The table lists bulk modulus and elastic constant C13 for 12 crystals of space group P-62m, calculated with PBEsol in VASP.

```
crystal,bulk modulus (GPa),C13 (GPa)
ThCs2F6,45,22
Ba2SrCl6,40,27
Ca3Ag3As2P,72,45
Sc6GaTe2,77,49
Cu2Si,153,100
HfTiSi,154,114
LiRuP,156,122
TiTaSi,191,144
Rh5Mo,302,187
PdPtSi,224,195
Pt2Si,235,209
Pt5Mo,298,224
```

Of all entries, Pt5Mo reaches the highest elastic constant C13, 224 GPa, while ThCs2F6 has the lowest elastic constant C13, 22 GPa. On the whole, the elastic constant C13 is higher for crystals whose bulk modulus is higher. An exception: Rh5Mo has a higher bulk modulus than Pt2Si (302 GPa against 235 GPa), yet its elastic constant C13 is lower (187 GPa against 209 GPa). The 3 crystals that contain platinum have a mean elastic constant C13 of 209 GPa, the others one of 90 GPa.